Band gap and mean nearest-neighbour distance for a set of crystals that contain oxygen

Listed here are 13 crystals that contain oxygen with their band gap and mean nearest-neighbour distance, calculated with LAK in VASP 6.6.1. Unlike the other columns, the mean atomic mass comes from the formula, not from the calculations.

```
crystal                    band gap (eV)  mean nearest-neighbour distance (Å)  mean atomic mass (u)
YInH6O6 (P-6)                       3.54                                 1.16                    22
CaCO3 (R-3c)                        5.78                                 1.51                    20
LaLuAl2O6 (Imm2)                    5.12                                 1.99                    46
Hf3TiO8 (C222)                      3.56                                 2.01                    59
Y2GaInO6 (R3)                       3.54                                 2.10                    46
CaTiO3 (cubic perovskite)           2.50                                 2.10                    27
MgZnO2 (R-3m)                       3.48                                 2.12                    30
ZnO (rock salt)                     1.63                                 2.16                    41
BaSrTi2O6 (Fm-3m)                   2.31                                 2.16                    42
SrLiZrNbO6 (F-43m)                  2.98                                 2.18                    37
BaWO3 (cubic perovskite)            0.00                                 2.21                    74
BaMoO3 (cubic perovskite)           0.00                                 2.22                    56
CeO2 (fluorite)                     2.14                                 2.38                    57
```

Of all entries, CeO2 has the largest mean nearest-neighbour distance (2.38 Å). YInH6O6 has the smallest (1.16 Å). There is a tendency for the mean nearest-neighbour distance to decrease as the band gap increases. An exception is LaLuAl2O6. Its band gap is larger than that of YInH6O6 (5.12 eV against 3.54 eV), but its mean nearest-neighbour distance is larger: 1.99 Å against 1.16 Å. The band gap of YInH6O6 (3.54 eV) is close to that of MgZnO2 (3.48 eV). The mean nearest-neighbour distance, however, is 1.16 Å for YInH6O6 and 2.12 Å for MgZnO2.